Crystals that contain indium compared by density, longitudinal speed of sound and Debye temperature

For 13 crystals that contain indium, the following table gives the density, longitudinal speed of sound and Debye temperature. All values were calculated with MACE-MPA-0, using MACE. It should be borne in mind that such calculations say nothing about whether each of these crystals can be prepared. Some are known only on paper.

| crystal | structure | density (g/cm³) | longitudinal speed of sound (km/s) | elastic Debye temperature (K) |
|---|---|---|---|---|
| GaIn10Sn | C2 | 6.927 | 2.31 | 65.5 |
| Li2TmIn | Heusler | 6.268 | 3.84 | 271.9 |
| GaIn2Cu3O6 | C2/m | 6.063 | 5.40 | 366.9 |
| Sc2Ga3In3O12 | R3 | 5.946 | 6.47 | 491.6 |
| Y3InN | Pm-3m | 5.804 | 5.27 | 368.3 |
| Sr2InPO6 | P4/mmm | 5.476 | 6.37 | 529.0 |
| ScInO3 | R32 | 5.456 | 6.79 | 506.7 |
| Ga4InSb5 | I-4 | 5.374 | 3.84 | 222.9 |
| Sc2AlIn3N6 | P1 | 5.186 | 6.06 | 425.3 |
| AlIn2As3 | P3m1 | 4.861 | 4.23 | 240.4 |
| GaIn4As2P3 | R3m | 4.785 | 4.44 | 257.6 |
| Li3AlGaInO6 | Cm | 4.697 | 6.65 | 599.0 |
| Ga3InSbP3 | R3m | 4.582 | 4.91 | 308.4 |

Of all the crystals listed, ScInO3 has the highest longitudinal speed of sound (6.79 km/s) and GaIn10Sn the lowest (2.31 km/s). By and large, longitudinal speed of sound and Debye temperature rise together in this table, with a higher longitudinal speed of sound usually meaning a higher Debye temperature. Not every pair fits, however. For AlIn2As3 and Li2TmIn the longitudinal speed of sound is 4.23 km/s and 3.84 km/s, and the Debye temperature is 240.4 K and 271.9 K, so the higher longitudinal speed of sound here goes with the lower Debye temperature. Dividing the table into the 5 crystals that contain oxygen and those that do not gives mean longitudinal speed of sound values of 6.34 km/s and 4.36 km/s respectively.